The table lists 6 crystals that contain selenium together with their cohesive energies, as calculated with PBE in the unnamed plane-wave code. Unlike the other columns, the mean atomic mass comes straight from the formula rather than from the calculations.

```
crystal  structure  cohesive energy (eV/atom)  mean atomic mass (u)
SnSe          Cmcm                        3.3                 98.84
TaSe2        P-3m1                        5.3                112.96
SeS          Fm-3m                        2.5                 55.52
HfSeS         P3m1                        5.5                 96.51
ZnSe         F-43m                        2.6                 72.18
CdSe         Fm-3m                        2.2                 95.69
```

On the whole, the cohesive energy follows the mean atomic mass upward, although some crystals may not fit the trend. The trend does not hold for SnSe compared with HfSeS. With 98.84 u against 96.51 u, SnSe has the higher mean atomic mass, but its cohesive energy of 3.3 eV/atom is lower than that of HfSeS, which is 5.5 eV/atom. Compare HfSeS and CdSe. Their mean atomic mass values, 96.51 u and 95.69 u, are nearly equal, whereas their cohesive energy values, 5.5 eV/atom and 2.2 eV/atom, are clearly apart.